This table holds maximum atomic spin moment and density of states near the Fermi level of 13 point defects in crystals that contain iron. Each value is a PBEsol result from VASP.

\begin{tabular}{lrrrr}
\hline
crystal & crystal structure & defect & max. spin moment of an atom (μB) & DOS within 0.4 eV of the Fermi level (states/eV per atom) \\
\hline
GaFe3 & Cu3Au type & 12.5\% Zn & 2.323 & 0.67 \\
AlFe3 & Cu3Au type & 8.33\% Pd & 2.340 & 0.74 \\
Fe2GeSn & P-6m2 & 16.7\% Ga & 1.592 & 0.78 \\
Fe3Ge2 & P-6m2 & 5.56\% Al & 2.039 & 0.82 \\
Fe2Co3Cu3 & P4mm & 16.7\% Zn & 2.611 & 0.85 \\
Fe2Ni & I4/mmm & 25\% Co & 2.616 & 0.89 \\
Fe3Ni4Pd3Pt2 & P2/m & Co-doped, cell of 24 atoms & 3.062 & 0.89 \\
Fe & bcc & Ge-doped, cell of 32 atoms & 2.164 & 0.92 \\
Fe2Ni3Pt3 & Pmm2 & Fe vacancy (site 1 of 2), cell of 31 atoms & 3.040 & 0.92 \\
FeCo2Si & Heusler & Cu-doped, cell of 32 atoms & 2.768 & 0.94 \\
FeNi3 & Cu3Au type & Ge-doped, cell of 32 atoms & 2.858 & 0.97 \\
ScFe2 & P6\_3/mmc & 4.17\% Cu & 1.509 & 0.97 \\
VFe2Sn & Heusler & 25\% Sb & 0.740 & 1.08 \\
\hline
\end{tabular}

Here the density of states near the Fermi level varies without a clear connection to the maximum atomic spin moment. Split the table into the 4 crystals that contain nickel and the rest. The mean maximum atomic spin moment is 2.894 μB in the first group and 2.010 μB in the second. 3.062 μB for Co-doped Fe3Ni4Pd3Pt2 is the largest maximum atomic spin moment listed. The smallest is 0.740 μB, for VFe2Sn with 25% Sb.